I used UPET 0.3.1 with PET-OMat-S to calculate the elastic constant C13, mean nearest-neighbour distance and elastic constant C12 of the 8 crystals of space group R3m in this table.

| crystal | C13 (GPa) | mean nearest-neighbour distance (Å) | C12 (GPa) |
|---|---|---|---|
| CoPdRu2Si8 | 131 | 2.392 | 125.8 |
| Zn2Ga2C3 | 85 | 2.028 | 111.7 |
| GaIn4N5 | 67 | 2.116 | 82.3 |
| Ti2AlNi2Sb | 71 | 2.463 | 68.0 |
| Al2In3AsP4 | 34 | 2.468 | 41.2 |
| Al2TeC | 25 | 2.156 | 30.2 |
| HgPbTeSe | 27 | 2.849 | 27.9 |
| LiGaTe2 | 11 | 2.626 | 22.9 |

On the whole, the mean nearest-neighbour distance is smaller where the elastic constant C12 is higher. CoPdRu2Si8 and GaIn4N5 go against this. CoPdRu2Si8 has the higher elastic constant C12 of the two, 125.8 GPa compared with 82.3 GPa, but its mean nearest-neighbour distance, 2.392 Å, is larger than the 2.116 Å of GaIn4N5. Whether every crystal here can actually be made is not something these calculations show. Some are only known on paper.